## Table of distance to the site's neighbours and maximum gap near the Fermi level for magnesium-doped crystals

Below are distance to the site's neighbours and maximum gap near the Fermi level for 10 magnesium-doped crystals. All numbers come from HSE06 calculations run in the unnamed code.

```
crystal      crystal structure                      defect  mean distance to neighbours (Å)  max. gap near the Fermi level (eV)
PbS                  rock salt  Mg-doped, cell of 32 atoms                             2.77                                0.84
CdSe               zinc blende  Mg-doped, cell of 32 atoms                             2.59                                1.59
InCuSe2                  I-42d  Mg-doped, cell of 32 atoms                             2.57                                0.95
Al4Ga2As3P3               P3m1  Mg-doped, cell of 48 atoms                             2.49                                1.88
Zn3Cd2Se4S                 R3m  Mg-doped, cell of 40 atoms                             2.49                                1.87
ZrO2                    P2_1/c  Mg-doped, cell of 24 atoms                             2.17                                3.16
LaBi2IO4                P4/mmm  Mg-doped, cell of 32 atoms                             2.07                                2.30
Si3N4                     P31c  Mg-doped, cell of 28 atoms                             1.97                                4.43
SiO2                    P3_221  Mg-doped, cell of 27 atoms                             1.91                                4.28
Ba2CuO2F                  R-3m  Mg-doped, cell of 42 atoms                             1.87                                2.53
```

In general, the maximum gap near the Fermi level falls as the distance to the site's neighbours rises, with a few departures. Compare Mg-doped Si3N4 with Mg-doped Ba2CuO2F. The distance to the site's neighbours of Mg-doped Si3N4 is 1.97 Å, that of Mg-doped Ba2CuO2F 1.87 Å, and yet the maximum gap near the Fermi level of Mg-doped Si3N4 (4.43 eV) is larger than that of Mg-doped Ba2CuO2F (2.53 eV). At 2.77 Å, the distance to the site's neighbours of Mg-doped PbS is the largest in the set, while Mg-doped Ba2CuO2F sits at the bottom with 1.87 Å. Mean distance to the site's neighbours: 2.00 Å for the 4 crystals that contain oxygen, 2.48 Å for all others.